Below are 15 films that contain sulfur with their ionisation energy and band gap, all calculated with HSE06@PBE using GPAW 26.7.0. The structures had been relaxed beforehand with a different method, r2SCAN.

| crystal | crystal structure | film | ionisation energy (eV) | band gap (eV) |
|---|---|---|---|---|
| KAuS(100) | Cmcm | 9.4 Å | 4.95 | 2.9 |
| Na4ZnCdS4(001) | I222 | 16.3 Å | 5.56 | 3.1 |
| Cd2HgSeS2(010) | Cm | 4.1 Å | 6.35 | 2.6 |
| MgS2(11-20) | R-3m | 5.9 Å | 5.48 | 2.1 |
| CdBiS2Br(010) | C2/m | 6.0 Å | 6.32 | 1.9 |
| CdS(10-10) | NiAs type | 6.6 Å | 6.21 | 1.6 |
| Na4SeS(101) | P4/mmm | 11.5 Å | 4.67 | 3.1 |
| SnS2(001) | Fd-3m | 5.3 Å | 6.63 | 2.2 |
| Mg4Se3S(11-20) | P-6m2 | 11.1 Å | 5.94 | 3.1 |
| Ba2MgSO6(110) | Fm-3m | 5.5 Å | 5.92 | 3.1 |
| Zn2TeS(11-20) | R3m | 4.0 Å | 6.40 | 3.6 |
| TlS(101) | I4/mcm | 7.7 Å | 5.52 | 2.1 |
| Pb2SeS(100) | P4/nmm | 4.3 Å | 5.23 | 2.2 |
| MgS(10-10) | P6_3mc | 3.5 Å | 5.44 | 2.1 |
| ZrSeS(110) | Imma | 5.3 Å | 6.29 | 2.2 |

Here the band gap does not follow the ionisation energy in any clear pattern. Compare Cd2HgSeS2(010) (ionisation energy 6.35 eV, band gap 2.6 eV) with Zn2TeS(11-20) (ionisation energy 6.40 eV, band gap 3.6 eV): close in ionisation energy, clearly apart in band gap. Of these, SnS2(001) has the highest ionisation energy (6.63 eV) and Na4SeS(101) the lowest ionisation energy (4.67 eV).